# Band gaps calculated for crystals that contain oxygen

For 16 crystals that contain oxygen, the band gaps are given in the following table. The values were obtained from calculations with WC in Quantum ESPRESSO. The crystal structures used here had been relaxed beforehand with a different method, PBEsol. It should be kept in mind that the mean atomic mass follows from the formula and is not a result of the calculations.

| crystal | structure | mean atomic mass (u) | band gap (eV) |
|---|---|---|---|
| Mg2GeSnO6 | R3 | 33.59 | 3.151 |
| SiGeO4 | Cmmm | 27.45 | 3.001 |
| MgWO4 | P2/c | 45.36 | 3.337 |
| ZrHfTiPb3O9 | P3m1 | 72.21 | 2.792 |
| Ti2CdNiO6 | R3 | 36.28 | 1.105 |
| HfNbO4 | Pc | 55.90 | 0.000 |
| MoPbSO2 | P4/mmm | 73.44 | 0.000 |
| HfTiO4 | P-42_1m | 48.39 | 2.367 |
| Fe2RuBiO6 | R3 | 51.77 | 0.000 |
| Zr2Pb3O7 | I4/mmm | 76.34 | 2.010 |
| NaMnO2 | P-1 | 27.48 | 1.389 |
| HfNbPb2O6 | P4/mmm | 78.18 | 0.000 |
| LiMg2Mn3O8 | R3m | 24.88 | 0.000 |
| ReWO6 | P4/mmm | 58.26 | 0.000 |
| NbGe3O8 | P-4m2 | 36.57 | 0.000 |
| HfTiPb2O6 | P4/mmm | 73.68 | 1.647 |

No clear relation between band gap and mean atomic mass can be seen in this table. A mean band gap of 0.000 eV is found for the 3 crystals that contain niobium, and one of 1.600 eV for all the others.